The following table collects transverse speed of sound, longitudinal speed of sound and Young's modulus for 10 crystals of space group P4_2/mmc. These are calculated values, obtained with PBEsol using VASP.

```
crystal  transverse speed of sound (km/s)  longitudinal speed of sound (km/s)  Young's modulus (GPa)
PdS                                   1.8                                 4.8                   57.2
NiS                                   2.1                                 5.5                   62.2
CuO                                   1.9                                 5.6                   66.9
PtTe                                  1.2                                 3.4                   44.3
TaW3                                  2.5                                 4.9                  301.1
PdO                                   2.1                                 5.3                  101.5
NiO                                   3.0                                 6.7                  155.7
ReW3                                  2.7                                 5.2                  365.8
PtS                                   1.8                                 4.3                   94.1
AgO                                   1.2                                 4.3                   30.5
```

There is a tendency in the table for the Young's modulus to be higher where the transverse speed of sound is higher. We should not read too much into this tendency. For NiS the transverse speed of sound is 2.1 km/s and for PtS it is 1.8 km/s, so NiS has the higher transverse speed of sound. Its Young's modulus, however, is lower, at 62.2 GPa against 94.1 GPa. If we replace one element by the one below it in the periodic table, as in NiS 62.2 GPa, PdS 57.2 GPa, PtS 94.1 GPa, the Young's modulus does not change in one direction only. The Young's modulus ranges from 30.5 GPa for AgO to 365.8 GPa for ReW3.